For 13 crystals of space group Pm-3m that contain fluorine, band gaps were calculated with GPAW at the PBE0@PBE level, and the results are collected below. As input, the calculations used structures previously relaxed with PBEsol. Only the mean atomic mass does not come from the calculations, since it follows directly from the formula.

| crystal | band gap (eV) | mean atomic mass (u) |
|---|---|---|
| KNa3F4 | 8.587 | 23.01 |
| K3NaF4 | 8.740 | 27.03 |
| SrCa3F8 | 10.127 | 29.99 |
| CsNa3F4 | 6.252 | 34.73 |
| Ca3AsF3 | 3.978 | 36.02 |
| Sr3CaF8 | 9.868 | 37.91 |
| CsK3F4 | 7.857 | 40.77 |
| K4IF3 | 6.614 | 42.54 |
| BaSr3F8 | 9.516 | 46.01 |
| Ba3SrF8 | 9.396 | 54.30 |
| Cs3NaF4 | 7.148 | 62.21 |
| Cs3KF4 | 8.027 | 64.23 |
| K4I3F | 6.038 | 69.51 |

Here, mean atomic mass seems unrelated to band gap. Ranked by band gap, SrCa3F8 stands at the top with 10.127 eV and Ca3AsF3 at the bottom with 3.978 eV.